# Results for silicon-doped crystals: change in volume per atom and distance to the site's neighbours

We calculated the change in volume per atom and distance to the site's neighbours of 8 silicon-doped crystals with GFN1-xTB in tblite and give the results in the table.

```
crystal	crystal structure	defect	change in volume (%)	mean distance to neighbours (Å)
Ge7Sn	Cm	Si-doped, cell of 32 atoms	-0.38	2.48
Ge3Sn	R3m	Si-doped, +0.5% biaxial strain in the (0001) plane, cell of 28 atoms	-0.21	2.48
Al3BAs4	Amm2	Si-doped, cell of 32 atoms	2.54	2.41
Al3Ga2SbAs4	R3m	Si-doped, cell of 40 atoms	0.28	2.39
Ga4As3P	R3m	Si-doped, −0.5% biaxial strain in the (0001) plane, cell of 32 atoms	0.52	2.35
AlGaInAs3	P3m1	Si-doped, cell of 24 atoms	-1.94	2.32
C	P6_3/mmc	Si-doped, cell of 36 atoms	4.15	1.80
YGa6InN8	P-42m	Si-doped, cell of 32 atoms	-0.29	1.78
```

- The change in volume per atom is largest for Si-doped C (4.15 %) and smallest for Si-doped AlGaInAs3 (−1.94 %).
- The distances to the site's neighbours do not follow the changes in volume per atom in any clear way in these data.
- Averaged over the 4 crystals that contain gallium, the change in volume per atom is −0.36 %. Over the rest it is 1.53 %.